## Volume per atom, density and formation energy for a set of crystals of two elements

The volume per atom, density and formation energy of 12 crystals of two elements are collected here. Each value is the result of a calculation with LDA in GPAW 26.7.0.

| crystal | structure | volume per atom (Å³) | density (g/cm³) | formation energy (eV/atom) |
|---|---|---|---|---|
| HfO2 | Pca2_1 | 10.720 | 10.869 | -3.8883 |
| HfO2 | CdI2 type | 13.468 | 8.651 | -3.5806 |
| AlN | Pa-3 | 9.810 | 3.469 | -1.2875 |
| TiB | Pnma | 10.155 | 4.797 | -0.8849 |
| Al3Rh | Cu3Au type | 13.918 | 5.484 | -0.4881 |
| MgAg | CsCl type | 16.925 | 6.484 | -0.2741 |
| SrZn5 | P6/mmm | 16.916 | 6.782 | -0.2180 |
| MgIn3 | Cu3Au type | 22.676 | 6.751 | -0.0748 |
| AgSe | C2/c | 20.058 | 7.734 | -0.0168 |
| AgSe | Cccm | 23.827 | 6.511 | 0.0311 |
| AgPb | P4/mmm | 21.979 | 11.902 | 0.1100 |
| SiGe7 | R3 | 20.010 | 5.565 | 0.1230 |

The formation energy ranges from -3.8883 eV/atom for HfO2 (Pca2_1) to 0.1230 eV/atom for SiGe7. In most pairs of crystals, the one with the higher formation energy also has the larger volume per atom. SiGe7 and MgIn3 go against this. Although SiGe7 has the higher formation energy of the two (0.1230 eV/atom and -0.0748 eV/atom), its volume per atom of 20.010 Å³ is smaller than the 22.676 Å³ of MgIn3. Taken as a group, the 4 crystals that contain silver have a mean formation energy of -0.0375 eV/atom. The remaining crystals have a mean of -1.2874 eV/atom.